Crystals that contain oxygen: net spin moment per atom and band gap on the k-point mesh

Calculations with VASP 6.6.1 at the r2SCAN level furnish the net spin moment per atom and band gap on the k-point mesh of the 10 crystals that contain oxygen collected in the following table. Before these calculations, the structures were relaxed using PBE+U. Gaps under 0.1 eV are given as zero. The column giving the mean atomic mass is derived from the formula, not from the calculations.

```
crystal              net moment per atom (μB)  mean atomic mass (u)  gap on the k-point mesh (eV)
LiCr4Ni3O12 (Im-3)                       0.65                 29.15                           0.0
CaCr7O12 (Im-3)                          1.00                 29.80                           0.0
Fe4B3SbO10 (Cm)                          0.00                 29.86                           0.8
Mn3Al2InO9 (Cmc2_1)                      0.00                 31.84                           0.7
Fe11AgO17 (Cm)                           0.17                 34.28                           1.3
Mn4NiO5 (Amm2)                           0.30                 35.84                           0.0
Ca2InNiO5 (Ima2)                         0.11                 37.07                           0.0
Li2Ta2MnO7 (Cmcm)                        0.00                 45.23                           2.5
RbMnAgO3 (Pna2_1)                        0.50                 49.38                           0.3
RbNiPbO4 (Pnma)                          0.00                 59.34                           0.4
```

Taken as a whole, the table shows the net spin moment per atom decreasing as the band gap on the k-point mesh increases, albeit not in every case. Compare Fe11AgO17 with RbNiPbO4. With 1.3 eV against 0.4 eV, Fe11AgO17 has a larger band gap on the k-point mesh, yet its net spin moment per atom of 0.17 μB is larger than the 0.00 μB of RbNiPbO4.